Table of maximum atomic spin moments, calculated with LDA in VASP, covering 6 crystals that contain platinum. Structures were relaxed beforehand with r2SCAN. The mean atomic mass is not a calculated result but follows from the formula.

```
crystal             mean atomic mass (u)  max. spin moment of an atom (μB)
MnPt3 (Cu3Au type)                   160                             3.599
Fe2NiPt5 (I4/mmm)                    143                             3.032
MnPt (P4/mmm)                        125                             3.711
Co2Ni4Pt3 (C2/m)                     104                             1.770
FeCoNi4Pt3 (Cm)                      104                             2.763
V2Zn5Pt (C222)                        78                             1.065
```

Most crystals with a larger maximum atomic spin moment have a higher mean atomic mass too, but the trend is not strict. Compare MnPt with MnPt3: MnPt has the larger maximum atomic spin moment (3.711 μB against 3.599 μB) but the lower mean atomic mass (125 u against 160 u). MnPt has the largest maximum atomic spin moment, at 3.711 μB. V2Zn5Pt has the smallest, at 1.065 μB.